Calculated density of states near the Fermi level, surface energy and mean nearest-neighbour distance for films that contain germanium

Below are 13 films that contain germanium with their density of states near the Fermi level, surface energy and mean nearest-neighbour distance. All values were calculated in Quantum ESPRESSO at the PBEsol level.

\begin{tabular}{lrrrrr}
\hline
crystal & crystal structure & film & DOS within 0.2 eV of the Fermi level (states/eV per atom) & surface energy (J/m²) & mean nearest-neighbour distance (Å) \\
\hline
ZnRu2Ge(110) & P4/mmm & 6.3 Å & 1.22 & 1.9 & 2.525 \\
HgGeSb2(11-20) & R3m & 6.7 Å & 0.40 & 0.3 & 2.650 \\
PdPtGe2(010) & P2\_1/m & 5.5 Å & 0.46 & 1.4 & 2.457 \\
TiSiGe(010) & C2/c & 8.4 Å & 0.58 & 1.7 & 2.539 \\
WSiGe(100) & I4mm & 4.9 Å & 0.48 & 2.4 & 2.512 \\
Hf2Si3Ge(100) & C2 & 8.8 Å & 0.44 & 1.9 & 2.603 \\
CoPdGe2(100) & Pmn2\_1 & 6.8 Å & 0.58 & 1.6 & 2.329 \\
ZrGe(001) & rock salt & 16.2 Å & 0.21 & 1.1 & 2.673 \\
Si2GeC(11-20) & R3m & 5.1 Å & 0.30 & 0.9 & 2.060 \\
TiGe2(001) & Fddd & 10.9 Å & 0.72 & 1.8 & 2.610 \\
Cu2GeSe3(100) & Imm2 & 6.0 Å & 0.40 & 0.4 & 2.345 \\
TiPdGe(10-10) & P-62m & 3.8 Å & 1.31 & 1.9 & 2.540 \\
PdPtSiGe(100) & Pmn2\_1 & 7.2 Å & 0.39 & 1.5 & 2.399 \\
\hline
\end{tabular}

On the whole, crystals with a higher density of states near the Fermi level also have a higher surface energy, though not without exception. The trend fails for CoPdGe2(100) and Hf2Si3Ge(100). Although the density of states near the Fermi level of CoPdGe2(100) is higher (0.58 states/eV per atom, against 0.44 states/eV per atom), its surface energy is lower, at 1.6 J/m² against 1.9 J/m². HgGeSb2(11-20) and ZrGe(001) likewise break the pattern. Although the density of states near the Fermi level of HgGeSb2(11-20) is higher (0.40 states/eV per atom against 0.21 states/eV per atom), its surface energy is lower (0.3 J/m² against 1.1 J/m²). Of all entries, WSiGe(100) shows the highest surface energy (2.4 J/m²) and HgGeSb2(11-20) the lowest (0.3 J/m²).